# Crystals that contain germanium, calculated band gap, volume per atom and shear modulus

I calculated the band gap, volume per atom and shear modulus for 14 crystals that contain germanium with PBEsol, using VASP 6.6.1, and list the results below. I cannot tell from these calculations whether every crystal listed can be made, and some are known only on paper.

```
crystal    structure  band gap (eV)  volume per atom (Å³)  shear modulus (GPa)
GeSn           P-3m1            0.0                28.636                   21
SrGe2PbO6      Fm-3m            0.0                11.199                  118
HfGe2SnO8      I-4m2            2.4                11.527                   83
BaAlGeH         P3m1            0.7                20.650                   40
Si3GeO8          R-3            2.9                 7.689                  200
GeSn5C6         P31m            1.2                15.169                   98
Si7Ge           Amm2            0.4                20.351                   61
Si2Ge           Imma            0.4                20.869                   58
ZrPtGe2       P4/nmm            0.0                16.963                   79
Mg4GeSn       P4/mmm            0.0                23.434                   33
Ge2SeS          R-3m            0.0                20.242                   51
ZnGeAsP         P3m1            0.0                21.200                   35
Mg4ZrGeO8        I-4            3.1                12.952                   28
Mg8Ge3Pb       Pm-3m            0.0                22.651                   37
```

Where the shear modulus is higher, the volume per atom tends to be smaller. Si2Ge and Mg4ZrGeO8 go against this: Si2Ge has the higher shear modulus of the two (58 GPa against 28 GPa), yet its volume per atom is larger (20.869 Å³ against 12.952 Å³). At the top end of shear modulus is Si3GeO8 with 200 GPa. At the bottom end is GeSn with 21 GPa.